# A comparison of formation energy and mean nearest-neighbour distance for crystals of two elements

For this report, the formation energy and mean nearest-neighbour distance of 14 crystals of two elements were calculated with PBE using SIESTA, and the results are collected in the following table. The mean atomic mass is included for comparison, and it is obtained from the chemical formula rather than from the calculations.

| crystal | structure | formation energy (eV/atom) | mean nearest-neighbour distance (Å) | mean atomic mass (u) |
|---|---|---|---|---|
| NiBi | NiAs type | 0.08 | 2.69 | 133.84 |
| TiO | WC type | −2.52 | 2.16 | 31.93 |
| Al7Ni | P-6m2 | −0.09 | 2.70 | 30.95 |
| Nb2N | P-31m | −1.08 | 2.17 | 66.61 |
| AlAg | P-3m1 | −0.03 | 2.79 | 67.43 |
| VAs | Pnma | −0.45 | 2.45 | 62.93 |
| HgS | P6_3mc | −0.33 | 2.60 | 116.33 |
| Ta3Sb | Pm-3n | −0.05 | 2.73 | 166.15 |
| IrW | CsCl type | 0.38 | 2.73 | 188.03 |
| MgZn2 | C2/m | −0.03 | 2.73 | 51.69 |
| Zn11Cd | Pmm2 | 0.03 | 2.70 | 69.30 |
| NaO3 | I4/mcm | −0.62 | 1.68 | 17.75 |
| WN | P6_3mc | −0.38 | 2.17 | 98.92 |
| TlTe | I4/mcm | −0.27 | 3.32 | 165.99 |

At 3.32 Å, the mean nearest-neighbour distance of TlTe is the largest in the table, whereas NaO3 has the smallest mean nearest-neighbour distance, with 1.68 Å. There is a tendency in the table for a larger mean nearest-neighbour distance to go together with a higher formation energy, even if not every crystal fits it. One exception can be seen when comparing TlTe with NiBi. Although TlTe has the larger mean nearest-neighbour distance (3.32 Å against 2.69 Å), its formation energy of −0.27 eV/atom is lower than that of NiBi, which is 0.08 eV/atom. A useful comparison is between TiO and WN: their mean nearest-neighbour distance is very similar at 2.16 Å and 2.17 Å, while their formation energy is clearly different at −2.52 eV/atom and −0.38 eV/atom.